Screening results: work function and surface energy for films with (11-20) faces

This table brings together the work function and surface energy of 13 films with (11-20) faces. The numbers come from calculations with r2SCAN in GPAW.

| crystal | crystal structure | film | work function (eV) | surface energy (J/m²) |
|---|---|---|---|---|
| Nb2C(11-20) | CdI2 type | 4.7 Å | 3.326 | 3.1 |
| MoSiC2(11-20) | R3m | 7.7 Å | 4.575 | 2.0 |
| Zr(11-20) | hcp | 8.0 Å | 3.074 | 1.7 |
| Al3NiCu(11-20) | P-3m1 | 8.1 Å | 4.807 | 1.5 |
| AuPt(11-20) | WC type | 8.3 Å | 5.136 | 1.5 |
| GeC5(11-20) | P3m1 | 6.9 Å | 5.160 | 1.2 |
| CuAg(11-20) | R-3m | 9.6 Å | 4.129 | 1.2 |
| Ag2O(11-20) | CdI2 type | 7.7 Å | 5.142 | 1.1 |
| AgAu(11-20) | WC type | 8.6 Å | 4.535 | 1.1 |
| SrHfB2C2(11-20) | P-3m1 | 8.9 Å | 2.435 | 0.9 |
| SrAlGe(11-20) | P-6m2 | 10.7 Å | 3.721 | 0.8 |
| Al2In(11-20) | CdI2 type | 4.5 Å | 4.268 | 0.6 |
| In2AsP(11-20) | R-3m | 7.8 Å | 4.919 | 0.6 |

At the top of the range, the work function of GeC5(11-20) is largest, at 5.160 eV. At the bottom sits SrHfB2C2(11-20), with 2.435 eV. In this table, the surface energy and the work function show no clear relation to each other.